Computed work function and density of states near the Fermi level for films with (001) faces

This memo reports the work function and density of states near the Fermi level of 6 films with (001) faces. All values were calculated with BLYP using VASP 6.6.1. Structural relaxation was carried out in advance with PBE, not with the method used for the values reported here.

| crystal | crystal structure | film | work function (eV) | DOS within 0.2 eV of the Fermi level (states/eV per atom) |
|---|---|---|---|---|
| Ti2N(001) | I4_1/amd | 11.1 Å | 3.2 | 0.650 |
| TiSi2(001) | Fddd | 10.7 Å | 3.4 | 0.636 |
| TiCu(001) | P4/nmm | 11.8 Å | 3.8 | 1.173 |
| CrTe(001) | rock salt | 11.4 Å | 3.9 | 0.531 |
| ScP(001) | rock salt | 10.6 Å | 4.1 | 0.112 |
| ScBN2(001) | C2/m | 9.9 Å | 4.1 | 0.128 |

In general, crystals with a larger work function have a lower density of states near the Fermi level, although the relation is not strict. This does not hold for TiCu(001) and Ti2N(001). The work function is 3.8 eV for TiCu(001) and 3.2 eV for Ti2N(001), whereas the density of states near the Fermi level is 1.173 states/eV per atom for TiCu(001) and 0.650 states/eV per atom for Ti2N(001), so that the density of states near the Fermi level of TiCu(001) is higher.

Of the crystals in the table, TiCu(001) has the highest density of states near the Fermi level, at 1.173 states/eV per atom, and ScP(001) has the lowest, at 0.112 states/eV per atom. The 3 crystals that contain titanium have a mean density of states near the Fermi level of 0.820 states/eV per atom, compared with 0.257 states/eV per atom for the remaining crystals.